### Crystals that contain nickel: band gap and net spin moment per atom

This entry holds the band gap and net spin moment per atom of 10 crystals that contain nickel, as calculated with HSE03 in the unnamed code. The crystal structures had been relaxed with PBEsol before these calculations. The mean atomic mass column comes from the formulas, not from the calculations.

| crystal | structure | band gap (eV) | mean atomic mass (u) | net moment per atom (μB) |
|---|---|---|---|---|
| NiO | R-3m | 4.4 | 37.3 | 0.00 |
| LiNiO2 | R-3m | 0.0 | 24.4 | 0.25 |
| MnNiC2O6 | R-3 | 4.1 | 23.4 | 0.30 |
| CeNiAs | P6_3/mmc | 0.0 | 91.2 | 0.34 |
| TiNiO3 | R-3 | 3.5 | 30.9 | 0.40 |
| MgNiO2 | R-3m | 4.6 | 28.7 | 0.50 |
| HoNiSb | half-Heusler | 0.0 | 115.1 | 1.24 |
| FeNiPd2 | P4/mmm | 0.0 | 81.8 | 1.31 |
| DyNiSb | half-Heusler | 0.0 | 114.3 | 1.67 |
| TbNiSb | half-Heusler | 0.3 | 113.1 | 2.00 |

In most pairs of crystals, the one with the higher mean atomic mass also has the larger net spin moment per atom. The tendency does not hold for NiO and MnNiC2O6. Although NiO has the higher mean atomic mass, 37.3 u compared with 23.4 u, its net spin moment per atom of 0.00 μB is smaller than the 0.30 μB of MnNiC2O6. The largest net spin moment per atom in the table belongs to TbNiSb (2.00 μB), the smallest to NiO (0.00 μB). For the 3 entries that contain antimony, the mean net spin moment per atom is 1.64 μB. The remaining entries give 0.44 μB.